For this exercise we take 13 films that contain gallium and tabulate their surface energy and band gap. Every value was calculated with PBE, using VASP.

| crystal | crystal structure | film | surface energy (J/m²) | band gap (eV) |
|---|---|---|---|---|
| LiGaS2(110) | I-42d | 6.0 Å | 0.48 | 2.69 |
| ScGaO3(100) | Pnma | 8.1 Å | 1.33 | 2.44 |
| LiGaTe2(110) | I-42d | 4.5 Å | 0.24 | 2.12 |
| Al2Ga2AsP3(010) | Cm | 9.8 Å | 0.67 | 1.56 |
| GaIn3N4(010) | Cm | 3.5 Å | 0.99 | 1.17 |
| GaInAs2(010) | Cm | 8.4 Å | 0.46 | 0.92 |
| Al3GaInAs5(11-20) | R3m | 6.2 Å | 0.63 | 0.39 |
| Ga3SbAs2(11-20) | P3m1 | 6.3 Å | 0.51 | 0.29 |
| GaSe(10-10) | NiAs type | 9.9 Å | 0.26 | 0.00 |
| Zr3Ga2(100) | P4/mbm | 7.4 Å | 1.97 | 0.00 |
| KZn2Ga2(100) | P4/nmm | 6.7 Å | 0.46 | 0.00 |
| Ga3In2As3N2(100) | Imm2 | 5.8 Å | 0.62 | 0.00 |
| LiGa2Pd(110) | Heusler | 6.6 Å | 0.76 | 0.00 |

The surface energy does not follow the band gap in any obvious way here. The surface energy is highest for Zr3Ga2(100) (1.97 J/m²) and lowest for LiGaTe2(110) (0.24 J/m²).